Crystals that contain germanium: bulk modulus and maximum zone-centre phonon frequency without LO shift

The table below gives the bulk modulus and maximum zone-centre phonon frequency without LO shift of 10 crystals that contain germanium, calculated with SevenNet-0 in SevenNet.

| crystal | bulk modulus (GPa) | max. phonon at Γ, no LO shift (cm⁻¹) |
|---|---|---|
| Si3Ge2SnC2 (Pm) | 97 | 695.91 |
| Si3GeSn2 (P3m1) | 52 | 399.14 |
| Co3RuSiGe (Pm) | 187 | 396.16 |
| Co4Si3Ge (Pmc2_1) | 176 | 385.26 |
| TaVSi2Ge2 (C2) | 161 | 321.71 |
| WSiGe (Cm) | 166 | 315.58 |
| PdRu3SiGe3 (Pm) | 135 | 300.81 |
| PdRuSiGe (Pmn2_1) | 150 | 298.37 |
| Y2Al2SiGe (Amm2) | 80 | 276.58 |
| NiGe (CsCl type) | 140 | 150.45 |

Within this set of crystals, the maximum zone-centre phonon frequency without LO shift cannot be read off from the bulk modulus.